The table lists the mean nearest-neighbour distance, density, formation energy and Young's modulus of 14 crystals that contain aluminium. All values were calculated with MACE-MPA-0+D3(BJ) in MACE 0.3.16.

```
crystal       structure  mean nearest-neighbour distance (Å)  density (g/cm³)  formation energy (eV/atom)  Young's modulus (GPa)
Li3Al2GaS6           C2                                2.324            2.441                       -1.09                  45.06
Zn2Al2GaInO8         Cm                                1.931            5.420                       -2.25                 177.74
AlGa2In9Se12       P31m                                2.609            5.142                       -0.52                  40.13
ScAlGaInO6           Cm                                1.915            4.953                       -2.60                 106.31
ScZnAlO4            R3m                                1.969            4.197                       -2.67                  75.84
Al3In3Sb4As2         Cm                                2.613            5.002                       -0.11                  56.64
GdAl2GaO6            R3                                1.942            6.170                       -2.98                 219.36
Al2SbAs             R3m                                2.499            4.082                       -0.22                  74.86
Al2Ag2SeS3           C2                                2.348            4.254                       -0.76                  38.46
Al2AsP              R3m                                2.381            3.108                       -0.50                 101.06
Al6Sb2As3P           Cm                                2.439            3.823                       -0.32                  86.67
Sc2AlInO6            R3                                1.984            4.888                       -3.10                 223.58
LuAl3O6              R3                                1.901            6.117                       -3.36                 267.63
Al4AsP3            Amm2                                2.367            2.764                       -0.54                 109.03
```

At the top of the range in Young's modulus stands LuAl3O6, with 267.63 GPa. At the bottom stands Al2Ag2SeS3, with 38.46 GPa. When the crystals are compared, a larger mean nearest-neighbour distance is usually matched by a lower Young's modulus. Against this tendency, the Young's modulus of Al2SbAs (74.86 GPa) is higher than that of Al2Ag2SeS3 (38.46 GPa), although Al2SbAs has a larger mean nearest-neighbour distance (2.499 Å against 2.348 Å). A further exception is given by Al6Sb2As3P and Li3Al2GaS6. The mean nearest-neighbour distance of Al6Sb2As3P is larger, 2.439 Å compared with 2.324 Å. Its Young's modulus, however, is higher: 86.67 GPa for Al6Sb2As3P, 45.06 GPa for Li3Al2GaS6.